## Results on Poisson's ratio, shear modulus and bulk modulus for crystals of space group P-3m1

Calculations with UPET 0.3.1 at the PET-OMat-S+D3(BJ) level have now been completed for 11 crystals of space group P-3m1, and the table gives their Poisson's ratio, shear modulus and bulk modulus.

```
crystal     Poisson's ratio  shear modulus (GPa)  bulk modulus (GPa)
YIn5N6                0.253                   92               155.7
Pt3SnS8               0.224                   40                58.3
W2Te3Se               0.229                   34                51.2
HfSeS                 0.218                   29                41.2
ZrPt3S8               0.272                   25                46.0
ZrSn4S10              0.244                   24                39.2
Sb2S3                 0.314                   17                38.8
K3LiCr2O8             0.320                   15                36.6
Mg3Bi2                0.351                   15                44.9
Sc2SeS2               0.377                    9                32.7
Cs2V2I3Br3            0.323                    6                15.5
```

Ranked by Poisson's ratio, Sc2SeS2 stands at the top with 0.377 and HfSeS at the bottom with 0.218. With some exceptions, the crystals whose shear modulus is higher show a lower Poisson's ratio. The trend does not hold for YIn5N6 and HfSeS. Although YIn5N6 has the higher shear modulus (92 GPa against 29 GPa), its Poisson's ratio is higher: 0.253 against 0.218.